The following table gives the maximum shift of a host atom and defect formation energy of 10 lithium interstitials. Every value in it was calculated with r2SCAN in VASP 6.6.1.

```
crystal     crystal structure                             defect  max. shift of a host atom (Å)  defect formation energy (eV)
Zr3N4                   I-43d  Li interstitial, cell of 29 atoms                           0.24                         0.931
RuTe2                    Pa-3  Li interstitial, cell of 25 atoms                           0.25                         0.822
MgTe                 wurtzite  Li interstitial, cell of 37 atoms                           0.26                         0.999
SrZrTeO6                 P312  Li interstitial, cell of 28 atoms                           0.10                        −1.300
ScAs                rock salt  Li interstitial, cell of 33 atoms                           0.20                         0.581
GaInSb2                   R3m  Li interstitial, cell of 29 atoms                           0.14                        −0.118
Si4GeSn2C5                 Pm  Li interstitial, cell of 25 atoms                           0.25                        −0.208
TiO2                     Pbcn  Li interstitial, cell of 25 atoms                           0.17                        −1.006
SrH2                     Pnma  Li interstitial, cell of 25 atoms                           0.38                         1.858
TaMo2Si2C5               P3m1  Li interstitial, cell of 41 atoms                           0.68                         0.004
```

I find the largest maximum shift of a host atom for the Li interstitial in TaMo2Si2C5, at 0.68 Å, and the smallest for the Li interstitial in SrZrTeO6, at 0.10 Å. Where the maximum shift of a host atom is larger, the defect formation energy is mostly higher as well.

I would point to the Li interstitial in TaMo2Si2C5 and the Li interstitial in Zr3N4 as a case that goes against this. Although the Li interstitial in TaMo2Si2C5 has the larger maximum shift of a host atom (0.68 Å, compared with 0.24 Å), its defect formation energy (0.004 eV) is lower than that of the Li interstitial in Zr3N4 (0.931 eV). The Li interstitial in Si4GeSn2C5 and the Li interstitial in ScAs break the tendency too. I get a larger maximum shift of a host atom for the Li interstitial in Si4GeSn2C5 (0.25 Å, compared with 0.20 Å for the Li interstitial in ScAs), but the defect formation energy of the Li interstitial in Si4GeSn2C5 is lower, at −0.208 eV compared with 0.581 eV. The defect energies refer to neutral defects, with atoms taken from or given to the pure elements.